Calculated electronic permittivity and volume per atom of crystals that contain strontium

For 10 crystals that contain strontium, the electronic permittivity and volume per atom were calculated with PBEsol using VASP 6.6.1. The results are tabulated below.

| crystal | electronic relative permittivity | volume per atom (Å³) |
|---|---|---|
| NaSrAs (half-Heusler) | 6.55 | 30.40 |
| Sr2PCl (R-3m) | 5.59 | 29.04 |
| Ba3SrTa2O9 (P-3m1) | 4.46 | 15.45 |
| BaSrZrHfO6 (F-43m) | 4.68 | 14.24 |
| BaSrHf2O6 (R3m) | 4.58 | 14.01 |
| Sr2NbInO6 (Fm-3m) | 4.63 | 13.57 |
| Sr2ScNbO6 (Pmm2) | 4.98 | 13.24 |
| Sr2ZnWO6 (Fm-3m) | 4.80 | 12.50 |
| SrCaTi2O6 (R3) | 4.75 | 12.47 |
| LiSrH3 (cubic perovskite) | 5.01 | 10.58 |

The volume per atom was largest for NaSrAs, with 30.40 Å³, and smallest for LiSrH3, with 10.58 Å³. In this set, the volume per atom did not follow the electronic permittivity in any clear way.